# Volume per atom and density in a set of crystals of space group P3m1

I used UPET with PET-OMAD-S to calculate the volume per atom and density of 15 crystals of space group P3m1, and the table lists the results. I obtained the mean atomic mass from the formula, not from the calculations.

| crystal | volume per atom (Å³) | density (g/cm³) | mean atomic mass (u) |
|---|---|---|---|
| Zn3HgSeS3 | 21.3 | 5.6 | 71 |
| BaSrCaMgSi2O8 | 12.7 | 4.4 | 34 |
| GeSn5 | 32.7 | 5.6 | 111 |
| Ga2InSbAs2 | 26.5 | 5.5 | 88 |
| Al5InAs3N3 | 16.3 | 4.4 | 43 |
| Ge3Sn | 25.6 | 5.5 | 84 |
| ZrTaNb4N6 | 10.7 | 9.4 | 61 |
| CuAgB2H8 | 9.0 | 3.1 | 17 |
| Li3Ag3AsP | 16.3 | 5.7 | 56 |
| In5BN6 | 14.0 | 6.6 | 56 |
| HfSi7C8 | 11.0 | 4.4 | 29 |
| AlGa3Sb4 | 28.7 | 5.2 | 90 |
| TiTa7Al2C6 | 12.5 | 12.0 | 90 |
| Zn3Hg3Te5Se | 30.2 | 6.9 | 126 |
| ScAlBN3 | 10.1 | 3.4 | 21 |

GeSn5 has the largest volume per atom in the table, at 32.7 Å³, while CuAgB2H8 has the smallest, at 9.0 Å³. Crystals with a larger volume per atom mostly have a higher mean atomic mass as well.

Compared with TiTa7Al2C6, Zn3HgSeS3 has a larger volume per atom, 21.3 Å³ against 12.5 Å³. Its mean atomic mass, however, is lower: 71 u for Zn3HgSeS3 and 90 u for TiTa7Al2C6. The mean volume per atom is 11.0 Å³ for the 3 crystals that contain boron and 20.4 Å³ for the others.